Each of the 9 sheets that contain tellurium in this table has its interlayer binding energy, mean nearest-neighbour distance and band gap given, calculated with rev-vdW-DF2 in VASP 6.6.1.

| crystal | form | binding energy of the two layers (J/m²) | mean nearest-neighbour distance (Å) | band gap (eV) |
|---|---|---|---|---|
| Bi2Te2Se | parallel, Te over Se | 0.1802 | 3.03 | 0.51 |
| GeBi2Te4 | turned 180°, Te over Te | 0.1795 | 3.03 | 0.00 |
| HgPbTe2 | parallel, Te over Hg | 0.2643 | 2.91 | 0.31 |
| CdSiTe2Se | parallel, Te over Si | 0.3224 | 2.78 | 0.00 |
| MoTe2 | parallel, Te over Te | 0.2200 | 2.73 | 1.08 |
| Sc2GeTe2Se2 | parallel, Se over Ge | 0.2874 | 2.72 | 0.00 |
| WTeSe | turned 180°, Te over W | 0.3774 | 2.62 | 0.85 |
| Cr2TeSe2 | turned 180°, Te over Cr | 0.3515 | 2.58 | 0.00 |
| CoTe2 | parallel, Te over a deeper Te | 0.6575 | 2.54 | 0.00 |

- The interlayer binding energy ranges from 0.1795 J/m² for GeBi2Te4 up to 0.6575 J/m² for CoTe2.
- Crystals with a larger mean nearest-neighbour distance mostly have a lower interlayer binding energy.
- HgPbTe2 and MoTe2 go against this. HgPbTe2 has the larger mean nearest-neighbour distance, 2.91 Å to 2.73 Å, while its interlayer binding energy of 0.2643 J/m² is higher than the 0.2200 J/m² of MoTe2.